Crystals of space group P-31m and their calculated entropy at 298 K and effective hole mass

The following data cover 7 crystals of space group P-31m. For each crystal they give the entropy at 298 K and effective hole mass, calculated with PBEsol in VASP 6.6.1.

```
crystal,entropy at 298 K (J/(K·mol of atoms)),hole mass (mₑ)
Ta2PbO6,24.71,0.6
SrAs2O6,17.25,3.3
PbAs2O6,19.34,0.6
PbSb2O6,22.05,0.7
CaSb2O6,18.34,3.2
SrSb2O6,19.94,3.6
SrBi2O6,24.33,3.7
```

The entropy at 298 K and the effective hole mass do not appear to be related in any clear way in these data. Across the table, the entropy at 298 K is highest for Ta2PbO6 and lowest for SrAs2O6. The two values are 24.71 J/(K·mol of atoms) and 17.25 J/(K·mol of atoms). The series SrAs2O6 17.25 J/(K·mol of atoms), SrSb2O6 19.94 J/(K·mol of atoms), SrBi2O6 24.33 J/(K·mol of atoms) differs only in one element, taken from successive rows of one group. Along it, the entropy at 298 K increases at each step.